## Computed values: Debye temperature, shear modulus and electronic permittivity of crystals of three elements

Below you will find 14 crystals of three elements. Their Debye temperature, shear modulus and electronic permittivity were calculated with PBEsol, and VASP was the program used.

| crystal | structure | elastic Debye temperature (K) | shear modulus (GPa) | electronic relative permittivity |
|---|---|---|---|---|
| LiGaS2 | P-3m1 | 389 | 31.8 | 7.466 |
| Sc2AlN3 | Imm2 | 564 | 53.2 | 6.256 |
| MgGeN2 | R-3m | 820 | 152.9 | 6.227 |
| CsAu3O2 | P-3m1 | 80 | 4.0 | 5.119 |
| YGaO3 | cubic perovskite | 618 | 107.5 | 5.034 |
| LaCuO2 | R-3m | 285 | 26.9 | 4.924 |
| SiSn3O8 | P2 | 574 | 95.5 | 4.500 |
| LaClO | P4/nmm | 327 | 38.3 | 4.472 |
| Mg2SeS | P3m1 | 281 | 16.3 | 4.434 |
| Ca3ZnO4 | Cmmm | 532 | 57.0 | 4.251 |
| ScAsO4 | I4_1/amd | 595 | 72.0 | 4.241 |
| Mg4H7F | Amm2 | 691 | 34.5 | 3.654 |
| Cs3RbI4 | Im-3m | 122 | 7.9 | 3.459 |
| K8SeS3 | Pm-3m | 226 | 9.7 | 3.216 |

Next, compare Debye temperature and shear modulus. In this table, a higher Debye temperature usually goes along with a higher shear modulus. Looking closely, Mg4H7F and SiSn3O8 do not fit the pattern. The Debye temperature is 691 K for Mg4H7F and 574 K for SiSn3O8, while the shear modulus is 34.5 GPa for Mg4H7F and 95.5 GPa for SiSn3O8, so the shear modulus of Mg4H7F is lower. Among these crystals, MgGeN2 has the highest Debye temperature (820 K). The lowest value, 80 K, is found for CsAu3O2.